## Results for point defects in crystals that contain aluminium: maximum gap near the Fermi level, distance to the site's neighbours and change in volume per atom

Each of the 9 point defects in crystals that contain aluminium in the table has its maximum gap near the Fermi level, distance to the site's neighbours and change in volume per atom listed, as calculated with r2SCAN in VASP 6.6.1.

| crystal | crystal structure | defect | max. gap near the Fermi level (eV) | mean distance to neighbours (Å) | change in volume (%) |
|---|---|---|---|---|---|
| Al2AsP | Cm | 8.33% Cd | 1.39 | 2.578 | 1.6 |
| InAlN2 | P3m1 | Cd-doped, cell of 36 atoms | 1.39 | 2.265 | 2.2 |
| GaAlAs2 | P3m1 | Be-doped, cell of 36 atoms | 1.27 | 2.295 | -1.5 |
| AlInP2 | P-4m2 | Ge-doped, cell of 32 atoms | 0.96 | 2.441 | 0.5 |
| AlInCdO4 | Imma | N-doped, cell of 28 atoms | 0.39 | 2.110 | 0.4 |
| Al2GaIn2Sb5 | Cm | 16.7% Hg | 0.62 | 2.788 | -0.4 |
| Na3AlP2 | Ibam | 25% Te | 1.87 | 2.837 | 10.3 |
| Sc2AlIn3N6 | P3m1 | Zr-doped, cell of 36 atoms | 1.24 | 2.242 | 0.4 |
| ScAl3O6 | R3 | 8.33% N | 3.18 | 2.003 | 1.4 |

Crystals with a larger change in volume per atom mostly have a larger maximum gap near the Fermi level as well. N-doped AlInCdO4 and Be-doped GaAlAs2 go against this. The change in volume per atom is 0.4 % for N-doped AlInCdO4 and -1.5 % for Be-doped GaAlAs2, while the maximum gap near the Fermi level is 0.39 eV for N-doped AlInCdO4 and 1.27 eV for Be-doped GaAlAs2, so N-doped AlInCdO4 has the smaller maximum gap near the Fermi level despite its larger change in volume per atom.